I ran 11 point defects in crystals that contain aluminium through VASP 6.6.1 at the PBE level. The table gives their defect formation energy, maximum shift of a host atom and outward shift of the neighbours.

```
crystal     crystal structure                                                            defect  defect formation energy (eV)  max. shift of a host atom (Å)  mean outward shift of neighbours (Å)
AlGaAsN                   R3m                               Al-on-Ga antisite, cell of 28 atoms                          -0.7                            0.0                                -0.030
Al10WMo                  P312                  W-on-Al antisite (site 2 of 5), cell of 36 atoms                           1.0                            0.0                                 0.004
Al3Pd4Si                   R3                               Al-on-Si antisite, cell of 32 atoms                          -1.0                            0.1                                 0.012
TiTaNbAl9                Fmm2  Al vacancy (next to 8 Al, 1 Nb, 2 Ta and 1 Ti), cell of 35 atoms                           2.2                            0.1                                -0.027
Al3Co2Ni                P-3m1                                      Ni vacancy, cell of 35 atoms                           1.3                            0.1                                -0.099
Al4CoNiRu2               R-3m                               Al-on-Co antisite, cell of 32 atoms                           1.6                            0.1                                 0.109
Al3GaO6                    Cm                        Al vacancy (site 1 of 3), cell of 29 atoms                          11.8                            0.2                                 0.163
AlIn5N6                  P3m1                 Al-on-In antisite (site 2 of 5), cell of 36 atoms                          -2.8                            0.2                                -0.221
Al2AsP                  P-4m2                                      As vacancy, cell of 31 atoms                           3.8                            0.4                                -0.265
Al3SbAs2                 Imm2       Sb-on-Al antisite (next to 3 As and 1 Sb), cell of 30 atoms                           2.1                            0.4                                 0.271
Al6As5P                    Cm                        As vacancy (site 3 of 5), cell of 23 atoms                           3.7                            0.5                                -0.170
```

In this set, maximum shift of a host atom and outward shift of the neighbours look unrelated. The outward shift of the neighbours ranges from -0.265 Å for the As vacancy in Al2AsP to 0.271 Å for the Sb-on-Al antisite in Al3SbAs2. These are neutral defects. Their energies count atoms as exchanged with the pure elements.